Below are the work function and surface energy of 11 films that contain palladium. All values were calculated at the r2SCAN level with VASP 6.6.1.

| crystal | crystal structure | film | work function (eV) | surface energy (J/m²) |
|---|---|---|---|---|
| PdSn4(110) | Ccce | 8.4 Å | 4.3 | 0.51 |
| Ag2PdO2(010) | Immm | 4.6 Å | 5.0 | 0.94 |
| LaPd2Ge2(100) | I4/mmm | 4.3 Å | 4.0 | 1.22 |
| Pd3Sn(111) | Cu3Au type | 11.5 Å | 4.7 | 1.27 |
| Pd4Se(001) | P-42_1c | 8.5 Å | 4.7 | 1.28 |
| NiPdSi2(010) | Pmmn | 4.9 Å | 4.5 | 1.37 |
| Ag2Pd7(11-20) | P-31m | 9.6 Å | 4.8 | 1.56 |
| Co2PdSi6(10-10) | P-3m1 | 13.1 Å | 5.0 | 1.75 |
| AlPd(110) | P2_13 | 10.3 Å | 4.6 | 1.85 |
| HfPdSi(001) | Pnma | 11.3 Å | 3.9 | 2.54 |
| PdIr5(10-10) | P-3m1 | 4.7 Å | 5.3 | 2.80 |

Within this table, knowing the surface energy of a crystal tells one little about its work function. At the upper end of the work function values is PdIr5(10-10) with 5.3 eV. At the lower end is HfPdSi(001) with 3.9 eV.